## A comparison of crystals of space group R3m by effective hole mass and maximum zone-centre phonon frequency without LO shift

This table contains 6 crystals of space group R3m together with their effective hole mass and maximum zone-centre phonon frequency without LO shift. None of the values were taken from elsewhere, since I calculated all of them with HSE06+D3 in VASP 6.6.1.

```
crystal  hole mass (mₑ)  max. phonon at Γ, no LO shift (cm⁻¹)
GaSe              0.347                                311.20
WS2               0.652                                457.21
MoS2              0.716                                494.98
MoSe2             0.880                                370.66
SeCO              2.760                               2067.10
CSO               4.116                               2102.52
```

In general I found that a higher maximum zone-centre phonon frequency without LO shift goes together with a larger effective hole mass, but not in every case. An example that breaks the pattern is WS2 compared with MoSe2. Its maximum zone-centre phonon frequency without LO shift (457.21 cm⁻¹) is higher than that of MoSe2 (370.66 cm⁻¹), and still its effective hole mass (0.652 mₑ) is smaller than the 0.880 mₑ of MoSe2. I found the largest effective hole mass for CSO, at 4.116 mₑ, while the smallest belongs to GaSe, at 0.347 mₑ.